**A table of lattice parameter a and maximum zone-centre phonon frequency without LO shift for crystals with the zinc-blende structure**

Each row of the table is one of 8 crystals with the zinc-blende structure, and the columns give the lattice parameter a and maximum zone-centre phonon frequency without LO shift. These numbers were not measured but calculated, with SCAN in GPAW 26.7.0.

| crystal | a (Å) | max. phonon at Γ, no LO shift (cm⁻¹) |
|---|---|---|
| AlSb | 6.1528 | 320.5 |
| CdO | 5.0582 | 328.8 |
| SiGe | 5.5438 | 418.7 |
| InAs | 6.0830 | 211.9 |
| BP | 4.5296 | 834.6 |
| TaGe | 5.7788 | 249.7 |
| GaSb | 6.1022 | 227.4 |
| InSb | 6.5015 | 174.0 |

- Of all the crystals in the table, InSb has the largest lattice parameter a, at 6.5015 Å, and BP has the smallest lattice parameter a, at 4.5296 Å.
- In this table, a higher maximum zone-centre phonon frequency without LO shift mostly comes with a smaller lattice parameter a. We should read this as a tendency, since not every pair of crystals follows it.
- AlSb does not follow this pattern. Its maximum zone-centre phonon frequency without LO shift of 320.5 cm⁻¹ is higher than the 211.9 cm⁻¹ of InAs, yet its lattice parameter a, 6.1528 Å, is larger than that of InAs (6.0830 Å).
- Look at the series AlSb 6.1528 Å, GaSb 6.1022 Å, InSb 6.5015 Å. The crystals share all elements but one, and that one moves down a group. The lattice parameter a changes along the way, but not always in the same direction.
- We can split the table into two groups. The 3 crystals that contain antimony have an average lattice parameter a of 6.2522 Å, and the other crystals average 5.3987 Å.